Table of work function and density of states near the Fermi level, films that contain cobalt

Calculated work function and density of states near the Fermi level for 10 films that contain cobalt follow. Method: PBEsol, program: Quantum ESPRESSO.

| crystal | crystal structure | film | work function (eV) | DOS within 0.2 eV of the Fermi level (states/eV per atom) |
|---|---|---|---|---|
| Nb4CoSi(101) | P4/mcc | 3.9 Å | 4.3 | 1.072 |
| MnFe2Co2(001) | C2/m | 13.3 Å | 4.4 | 1.076 |
| Co2PdPtSi4(010) | – | 12 Å, Pd at the surface | 4.5 | 0.293 |
| Hf3Co2Ge3(001) | Cmcm | 19.7 Å | 4.5 | 0.706 |
| InCo2Au(100) | – | 7 Å, Co at the surface | 4.6 | 1.587 |
| CoPdSi2(001) | P2_1 | 9.2 Å | 4.8 | 0.567 |
| CoSi2(110) | – | 9 Å, Si at the surface | 4.9 | 0.536 |
| Co2Rh2Ru(110) | I4/mmm | 7.5 Å | 5.0 | 1.397 |
| Al3CoPtIr(110) | P4mm | 8.1 Å | 5.0 | 0.616 |
| AlFeCo2(110) | – | 8 Å, Fe at the surface | 5.1 | 0.885 |

At the top of the work function range is AlFeCo2(110) with 5.1 eV. At the bottom is Nb4CoSi(101) with 4.3 eV. No clear link between density of states near the Fermi level and work function appears in these data.